Crystals that contain oxygen and their calculated band gap and effective hole mass

The band gap and effective hole mass of 9 crystals that contain oxygen, calculated at the mBJ level with VASP 6.6.1, are listed in the table. The crystal structures were not relaxed in these calculations but taken from a prior relaxation with PBEsol. The mean atomic mass column is determined by the formula of each crystal, not by the calculations.

```
crystal     structure  mean atomic mass (u)  band gap (eV)  hole mass (mₑ)
MgTiO3            R3c                  24.0          4.319            2.70
ScZn2Al3O8       R-3m                  27.5          5.520            1.28
Ba2SnPbO6        I4/m                  69.7          1.272            1.66
GaInO3       P6_3/mmc                  46.5          3.750            1.92
ScInO3            R32                  41.6          4.827            1.63
ZrHfSiGeO8      I-4m2                  41.5          5.974            3.25
Mg2HfSnO6      P4/mmm                  44.2          3.017            1.82
PbS2O5         P2_1/c                  43.9          5.175            1.79
Pb2O3          P2_1/c                  92.5          1.595            2.02
```

As a general tendency, crystals whose band gap is larger have a lower mean atomic mass. One counterexample is found in ZrHfSiGeO8, whose band gap is larger than that of MgTiO3 (5.974 eV against 4.319 eV) while its mean atomic mass is higher (41.5 u against 24.0 u).